## Debye temperature and minimum optical phonon frequency for crystals of space group Pm

SevenNet calculations with SevenNet-0 gave the Debye temperature and minimum optical phonon frequency of the 18 crystals of space group Pm tabulated below.

| crystal | elastic Debye temperature (K) | min. optical phonon at Γ (cm⁻¹) |
|---|---|---|
| Zn3AlAg3Sn | 154.49 | 35.7 |
| Mg3Zn2CdTe6 | 167.55 | 32.0 |
| In8Sb3As2P3 | 174.41 | 37.8 |
| CuAgPdSn | 175.47 | 46.9 |
| Mg4Te2SeS | 235.82 | 47.7 |
| Mg3Cd5O8 | 304.37 | 51.5 |
| Hf5GeN8 | 305.82 | 70.5 |
| Hf2GeN4 | 321.14 | 59.8 |
| CoPdSi | 325.06 | 77.0 |
| GeSn5N8 | 329.25 | 55.2 |
| HfCo2NiSi4 | 336.70 | 85.5 |
| GeSn2N4 | 344.68 | 37.9 |
| Co2Ni2Si3Ge | 376.37 | 117.1 |
| ZrHfGe2O8 | 400.40 | 73.2 |
| Al3BAs2P2 | 403.99 | 77.8 |
| ZrHfTi2Si4 | 421.48 | 111.8 |
| Sc3InO6 | 454.78 | 97.3 |
| HfTiNb2O8 | 479.54 | 63.3 |

HfTiNb2O8 has the highest Debye temperature in the table (479.54 K), Zn3AlAg3Sn the lowest Debye temperature (154.49 K). Crystals with a higher minimum optical phonon frequency mostly have a higher Debye temperature. The tendency fails for Hf5GeN8 compared with GeSn2N4: minimum optical phonon frequency 70.5 cm⁻¹ against 37.9 cm⁻¹, yet Debye temperature 305.82 K against 344.68 K, so its Debye temperature is lower despite its higher minimum optical phonon frequency. Similar minimum optical phonon frequency does not imply similar Debye temperature: In8Sb3As2P3 and GeSn2N4 have 37.8 cm⁻¹ and 37.9 cm⁻¹ but 174.41 K and 344.68 K. The 4 crystals that contain oxygen have a mean Debye temperature of 409.77 K, the others one of 290.87 K.